Calculated lattice parameter a, band gap and density are given for 10 crystals of space group P2. The calculations were done with LAK in VASP. Unlike the other columns, the mean atomic mass is taken from the formula. No calculation is needed for it.

```json
[
  {"crystal": "Si3GeO8", "a (Å)": 4.15, "mean atomic mass (u)": 23.74, "band gap (eV)": 5.2, "density (g/cm³)": 4.857},
  {"crystal": "TaNbIn2O8", "a (Å)": 4.90, "mean atomic mass (u)": 52.62, "band gap (eV)": 3.9, "density (g/cm³)": 6.994},
  {"crystal": "NbIn2SbO8", "a (Å)": 4.89, "mean atomic mass (u)": 47.69, "band gap (eV)": 3.2, "density (g/cm³)": 6.364},
  {"crystal": "SnSiO4", "a (Å)": 5.79, "mean atomic mass (u)": 35.13, "band gap (eV)": 2.9, "density (g/cm³)": 4.131},
  {"crystal": "Ti3GeO8", "a (Å)": 4.53, "mean atomic mass (u)": 28.69, "band gap (eV)": 2.6, "density (g/cm³)": 4.658},
  {"crystal": "NbVIn2O8", "a (Å)": 4.85, "mean atomic mass (u)": 41.79, "band gap (eV)": 2.4, "density (g/cm³)": 5.795},
  {"crystal": "GeSn3O8", "a (Å)": 4.66, "mean atomic mass (u)": 46.40, "band gap (eV)": 2.2, "density (g/cm³)": 6.801},
  {"crystal": "HfTiWSi6", "a (Å)": 4.78, "mean atomic mass (u)": 64.30, "band gap (eV)": 0.0, "density (g/cm³)": 7.338},
  {"crystal": "Ti4TaSiGe6", "a (Å)": 5.05, "mean atomic mass (u)": 69.69, "band gap (eV)": 0.0, "density (g/cm³)": 7.089},
  {"crystal": "ZrTiWSi6", "a (Å)": 4.80, "mean atomic mass (u)": 54.60, "band gap (eV)": 0.0, "density (g/cm³)": 6.151}
]
```

Of these crystals, 7 contain oxygen. Their mean band gap is 3.2 eV. For the others, it is 0.0 eV. A tendency is seen between mean atomic mass and band gap. Where the mean atomic mass is higher, the band gap is mostly smaller. Against this tendency, the band gap of TaNbIn2O8 (3.9 eV) is larger than that of Ti3GeO8 (2.6 eV), although TaNbIn2O8 has a higher mean atomic mass (52.62 u against 28.69 u).